The table lists the Poisson's ratio, transverse speed of sound and volume per atom of 12 crystals of space group Pm that contain germanium, calculated with MACE-MPA-0 in MACE.

| crystal | Poisson's ratio | transverse speed of sound (km/s) | volume per atom (Å³) |
|---|---|---|---|
| Zr3HfSi3Ge | 0.2238 | 3.707 | 17.756 |
| Si3Ge2PbN8 | 0.3290 | 3.157 | 12.251 |
| Co3PdSi2Ge2 | 0.3084 | 3.066 | 13.187 |
| Co2Pt2Si3Ge | 0.3041 | 2.828 | 13.846 |
| HfTa3Si3Ge | 0.2895 | 2.759 | 15.907 |
| Co3Pd3Si2Ge | 0.3502 | 2.616 | 13.115 |
| Hf5GeN8 | 0.3078 | 2.261 | 15.280 |
| Ni2Pt2SiGe3 | 0.3308 | 2.213 | 14.962 |
| CoNi2AuGe4 | 0.3339 | 2.123 | 14.831 |
| PdPt3SiGe3 | 0.3505 | 1.998 | 16.294 |
| V5Ni4Pt4Ge3 | 0.3763 | 1.981 | 13.581 |
| NiPd3Pt2SiGe2 | 0.3899 | 1.816 | 14.730 |

Crystals with a higher transverse speed of sound tend to have a lower Poisson's ratio. For Si3Ge2PbN8 and HfTa3Si3Ge the trend does not hold: Si3Ge2PbN8 has the higher transverse speed of sound (3.157 km/s, 2.759 km/s for HfTa3Si3Ge), and its Poisson's ratio of 0.3290 is higher than the 0.2895 of HfTa3Si3Ge. The transverse speed of sound ranges from 1.816 km/s for NiPd3Pt2SiGe2 to 3.707 km/s for Zr3HfSi3Ge. Crystals that contain nickel (4 in total) show a mean transverse speed of sound of 2.033 km/s, compared with 2.799 km/s for the others.